### Calculated maximum zone-centre phonon frequency without LO shift, minimum optical phonon frequency, volume per atom and density of crystals of space group C2 that contain oxygen

For this entry we calculated the maximum zone-centre phonon frequency without LO shift, minimum optical phonon frequency, volume per atom and density of 13 crystals of space group C2 that contain oxygen, using MACE-MPA-0+D3(BJ) as implemented in MACE 0.3.16.

```
crystal	max. phonon at Γ, no LO shift (cm⁻¹)	min. optical phonon at Γ (cm⁻¹)	volume per atom (Å³)	density (g/cm³)
CsCuH2O2	3556.2	-102.16	18.192	3.51
NaCuH2O2	3460.9	65.22	11.324	2.95
GeCO4	1757.2	-35.45	14.326	2.87
Si3CO8	1153.6	74.25	11.636	2.67
Si2CO6	1150.5	135.94	10.456	2.90
HfSi4GeO12	1105.8	46.95	13.966	3.67
ZrSi4GeO12	1072.7	52.41	13.572	3.18
LuYSi2O7	1050.5	100.25	12.837	5.08
InCuP2O6	1006.4	-77.74	13.225	4.22
LiInP2O6	1000.9	-148.65	12.383	3.75
MgGe3O7	856.6	-122.78	11.318	4.72
As4S3O3	675.6	26.92	20.577	3.58
Na2BiSbO4	540.8	89.95	15.071	6.07
```

No crystal in the table has a density above that of Na2BiSbO4 (6.07 g/cm³) or below that of Si3CO8 (2.67 g/cm³). The density and the maximum zone-centre phonon frequency without LO shift mostly move in opposite directions here, with a few crystals out of step. For LuYSi2O7 and As4S3O3 the rule breaks down. The density is 5.08 g/cm³ for LuYSi2O7 and 3.58 g/cm³ for As4S3O3, while the maximum zone-centre phonon frequency without LO shift is 1050.5 cm⁻¹ for LuYSi2O7 and 675.6 cm⁻¹ for As4S3O3, so the maximum zone-centre phonon frequency without LO shift of LuYSi2O7 is higher. The density barely differs between CsCuH2O2 (3.51 g/cm³) and As4S3O3 (3.58 g/cm³). The maximum zone-centre phonon frequency without LO shift does: 3556.2 cm⁻¹ against 675.6 cm⁻¹. The mean density is 2.81 g/cm³ among the 3 crystals that contain carbon and 4.07 g/cm³ among the rest. Phonon frequencies below zero in this table are imaginary frequencies. They mean the structure is not stable in this form, so do not treat it as a finished result. Calculations of this kind do not tell us whether all of these crystals can be made, and some of them exist only on paper.